For 14 crystals of three elements, the volume per atom and density were computed at the SevenNet-0 level with SevenNet. The results are collected in the table. The column of mean atomic masses is taken from the formulas and does not stem from the calculations.

| crystal | mean atomic mass (u) | volume per atom (Å³) | density (g/cm³) |
|---|---|---|---|
| In2TeS (Pmn2_1) | 97.3 | 28.68 | 5.6 |
| Cd3HgS4 (P3m1) | 83.3 | 26.50 | 5.2 |
| RbAgO (I4/mmm) | 69.8 | 25.86 | 4.5 |
| Cu4I3Cl (P-43m) | 83.8 | 25.84 | 5.4 |
| Ca3AsN (Pnma) | 41.8 | 21.76 | 3.2 |
| Zr2TiAl (R-3m) | 64.3 | 20.07 | 5.3 |
| CoNi3Pd4 (R-3m) | 82.6 | 13.43 | 10.2 |
| Si4GeC3 (Cm) | 27.6 | 13.10 | 3.5 |
| NaMgF3 (cubic perovskite) | 20.9 | 12.37 | 2.8 |
| CuPF4 (R-3m) | 28.4 | 11.88 | 4.0 |
| ZrNiO3 (R-3) | 39.6 | 11.77 | 5.6 |
| KMnH3 (cubic perovskite) | 19.4 | 11.36 | 2.8 |
| Al3BN4 (P3m1) | 18.5 | 9.51 | 3.2 |
| FeCoB (Cm) | 41.9 | 8.81 | 7.9 |

The mean atomic mass is mostly higher where the volume per atom is larger. Against this trend, the mean atomic mass of NaMgF3 (20.9 u) is lower than that of FeCoB (41.9 u), even though the volume per atom of NaMgF3 (12.37 Å³) is larger than that of FeCoB (8.81 Å³). Of all entries, the volume per atom is largest for In2TeS (28.68 Å³) and smallest for FeCoB (8.81 Å³).